## Computed mean nearest-neighbour distance and minimum direct gap across crystals of three elements

For 8 crystals of three elements, the table gives mean nearest-neighbour distance and minimum direct gap. The values come from PBEsol calculations that I run in the unnamed plane-wave code.

| crystal | structure | mean nearest-neighbour distance (Å) | minimum direct gap (eV) |
|---|---|---|---|
| ScTlSe2 | R-3m | 2.83 | 0.94 |
| NaInSe2 | R-3m | 2.82 | 1.22 |
| LiYSe2 | R-3m | 2.80 | 2.57 |
| AlBN2 | Cm | 1.59 | 2.87 |
| Na2BrF | R-3m | 2.58 | 3.01 |
| SiGeO4 | P-3m1 | 1.65 | 3.83 |
| LuHO2 | Pmn2_1 | 1.45 | 4.38 |
| RbCaF3 | cubic perovskite | 2.40 | 6.65 |

Crystals with a larger minimum direct gap mostly have a smaller mean nearest-neighbour distance, though not without exception. Against this tendency, RbCaF3 has a larger minimum direct gap than AlBN2 (6.65 eV against 2.87 eV) and yet a larger mean nearest-neighbour distance (2.40 Å against 1.59 Å). Of all the crystals here, ScTlSe2 comes out with the largest mean nearest-neighbour distance (2.83 Å), while LuHO2 has the smallest (1.45 Å).